# Computed values for crystals that contain oxygen: minimum direct gaps

For 15 crystals that contain oxygen, the minimum direct gaps were calculated with PW91, using FLEUR, and are collected in the table below. The crystal structures were relaxed beforehand with LDA. Note on the mass column: these values follow from the formulas and are not calculated results.

| crystal | structure | minimum direct gap (eV) | mean atomic mass (u) |
|---|---|---|---|
| KScO2 | R-3m | 4.178 | 29.0 |
| MgZnO2 | R3m | 1.607 | 30.4 |
| MgZnO2 | R-3m | 3.275 | 30.4 |
| K2O | antifluorite | 2.854 | 31.4 |
| ZrO2 | fluorite | 3.977 | 41.1 |
| ScTaO4 | P-4m2 | 3.073 | 48.3 |
| BaSrZr2O6 | Fm-3m | 3.373 | 50.3 |
| NaTaO3 | cubic perovskite | 3.135 | 50.4 |
| LuNbO4 | P-4m2 | 1.969 | 55.3 |
| HfO2 | P4_2/nmc | 4.816 | 70.2 |
| HfO2 | fluorite | 3.880 | 70.2 |
| ScTlO2 | R-3m | 1.133 | 70.3 |
| Ba2Cl2O | Ibam | 3.294 | 72.3 |
| Ba2Br2O | Ibam | 3.262 | 90.1 |
| Ba2I2O | Ibam | 3.041 | 108.9 |

Sorting the crystals by minimum direct gap leaves the mean atomic mass without any clear order, so the two appear unrelated in this set. The minimum direct gap of MgZnO2 (R-3m) (3.275 eV) is close to that of Ba2Cl2O (3.294 eV). Their mean atomic mass, however, differs clearly, at 30.4 u against 72.3 u. The minimum direct gap drops steadily down the group, as the series Ba2Cl2O 3.294 eV, Ba2Br2O 3.262 eV, Ba2I2O 3.041 eV shows. Of the crystals in the table, HfO2 (P4_2/nmc) has the largest minimum direct gap (4.816 eV) and ScTlO2 has the smallest minimum direct gap (1.133 eV).